For 8 films that contain cadmium, the band gap and mean nearest-neighbour distance given below were computed with VASP at the PBE level.

```
crystal          crystal structure    film  band gap (eV)  mean nearest-neighbour distance (Å)
CdSe(001)                rock salt  17.2 Å           0.00                               2.8142
CdAg2(110)                    Immm   9.8 Å           0.00                               2.9543
SrCd2Sb2(11-20)              P-3m1   9.6 Å           0.63                               2.9740
CdSb2(100)                  Pna2_1  11.3 Å           0.80                               2.8303
CdHgSeS(11-20)                 R3m   8.6 Å           1.03                               2.5599
Mg5CdO6(100)                  C2/m  13.9 Å           1.06                               2.0947
Cd3TeSeS(010)                   Cm   8.8 Å           1.46                               2.5950
ZnCdSe2(11-20)                P3m1   4.2 Å           2.35                               2.4565
```

- The largest mean nearest-neighbour distance in the table, 2.9740 Å, belongs to SrCd2Sb2(11-20), and the smallest, 2.0947 Å, to Mg5CdO6(100).
- The data indicate an inverse tendency: where the band gap is larger, the mean nearest-neighbour distance is mostly smaller.
- One departure from the trend concerns SrCd2Sb2(11-20) and CdSe(001): the band gap of SrCd2Sb2(11-20) is larger (0.63 eV versus 0.00 eV), yet its mean nearest-neighbour distance (2.9740 Å) is larger than that of CdSe(001) (2.8142 Å).